Calculated bulk modulus, Young's modulus and density of crystals that contain niobium

The following table holds the bulk modulus, Young's modulus and density of 9 crystals that contain niobium. The values come from calculations in CP2K 2026.2 with rev-vdW-DF2.

| crystal | bulk modulus (GPa) | Young's modulus (GPa) | density (g/cm³) |
|---|---|---|---|
| ScNbBr2N2 (P-6m2) | 56.6 | 73 | 4.94 |
| NbWMo2S8 (Pmm2) | 64.0 | 99 | 5.46 |
| NbP (P6_3/mmc) | 138.2 | 103 | 5.31 |
| NbAs (I4_1md) | 161.0 | 222 | 7.79 |
| NbP (I4_1md) | 190.1 | 277 | 6.44 |
| TaNbP2 (Imm2) | 198.6 | 288 | 8.75 |
| TaNbN (P4/nmm) | 263.4 | 296 | 12.25 |
| NbN (WC type) | 319.7 | 526 | 8.09 |
| NbN (I4_1md) | 319.5 | 560 | 8.07 |

In most cases, a higher density goes with a higher bulk modulus. Compared with NbN (I4_1md), TaNbP2 has a higher density (8.75 g/cm³ against 8.07 g/cm³) but a bulk modulus that is lower (198.6 GPa against 319.5 GPa). This pair runs against the tendency.